## Values of maximum gap near the Fermi level, distance to the site's neighbours and change in volume per atom for a set of hafnium-doped crystals that contain oxygen

Below are the maximum gap near the Fermi level, distance to the site's neighbours and change in volume per atom of 10 hafnium-doped crystals that contain oxygen, all calculated with r2SCAN in the unnamed code.

| crystal | crystal structure | defect | max. gap near the Fermi level (eV) | mean distance to neighbours (Å) | change in volume (%) |
|---|---|---|---|---|---|
| ZrO2 | I4_1/amd | Hf-doped, cell of 54 atoms | 4.5 | 2.086 | −0.135 |
| LaYO3 | P-3m1 | Hf-doped, cell of 30 atoms | 4.1 | 2.230 | −2.828 |
| LuTa2InO8 | P2 | Hf-doped, cell of 48 atoms | 4.1 | 2.106 | −0.257 |
| BaSrZr2O6 | I-42m | Hf-doped, cell of 40 atoms | 4.1 | 2.089 | −0.204 |
| BaZrO3 | I4/mcm | Hf-doped, cell of 40 atoms | 3.8 | 2.091 | −0.229 |
| TaNbAl2O8 | Pnc2 | Hf-doped, cell of 48 atoms | 3.5 | 2.082 | 1.012 |
| ZnWO4 | P2/c | Hf-doped, cell of 24 atoms | 3.4 | 2.090 | 0.932 |
| Ba2ZrTiO6 | Fm-3m | Hf-doped, cell of 40 atoms | 2.8 | 2.096 | −0.235 |
| CuScO2 | P6_3/mmc | Hf-doped, cell of 32 atoms | 2.4 | 2.101 | 0.681 |
| TiO2 | I4/m | Hf-doped, cell of 36 atoms | 2.2 | 1.983 | 1.906 |

Broadly speaking, a crystal with a larger distance to the site's neighbours has a smaller change in volume per atom, but the pattern is not strict. Hf-doped ZnWO4 doesn't follow this. Its distance to the site's neighbours is larger than that of Hf-doped ZrO2 (2.090 Å against 2.086 Å), yet its change in volume per atom, 0.932 %, is larger than the −0.135 % of Hf-doped ZrO2. In terms of distance to the site's neighbours, the range runs from 1.983 Å for Hf-doped TiO2 up to 2.230 Å for Hf-doped LaYO3.